The table that follows gathers 19 crystals of three elements together with their static permittivity and density. The values are not measured but calculated, with PBE+D3(BJ) as implemented in Quantum ESPRESSO.

| crystal | structure | static relative permittivity | density (g/cm³) |
|---|---|---|---|
| BeBrCl | Ima2 | 4 | 2.83 |
| Be4I5Br3 | P1 | 5 | 4.06 |
| LiCuBr2 | P-4m2 | 6 | 4.39 |
| LiHO | P4/nmm | 7 | 1.59 |
| MgZnCl4 | P2/m | 7 | 2.95 |
| KAgBr2 | P-3m1 | 8 | 4.45 |
| SrHCl | P4/nmm | 9 | 3.61 |
| ZnCdCl4 | P2/m | 9 | 3.80 |
| SrHI | P4/nmm | 9 | 4.80 |
| CaH2O2 | P-3m1 | 10 | 2.31 |
| SnPbBr6 | R3 | 10 | 4.91 |
| CaZnCl4 | P2/m | 11 | 2.80 |
| AlIO | Pmmn | 12 | 4.92 |
| Cs2HgTe | Heusler | 13 | 5.61 |
| MgSn3O4 | Amm2 | 15 | 5.32 |
| ZnPb3O4 | P4mm | 16 | 8.54 |
| SbAsI6 | R3 | 18 | 5.20 |
| BiSBr | Pnma | 34 | 6.62 |
| BiBrO | P4/nmm | 41 | 8.08 |

A higher static permittivity goes, in most cases, with a higher density. A counterexample: CaH2O2 (static permittivity 10, density 2.31 g/cm³) and LiCuBr2 (static permittivity 6, density 4.39 g/cm³). The static permittivity of CaH2O2 is higher, yet its density is lower.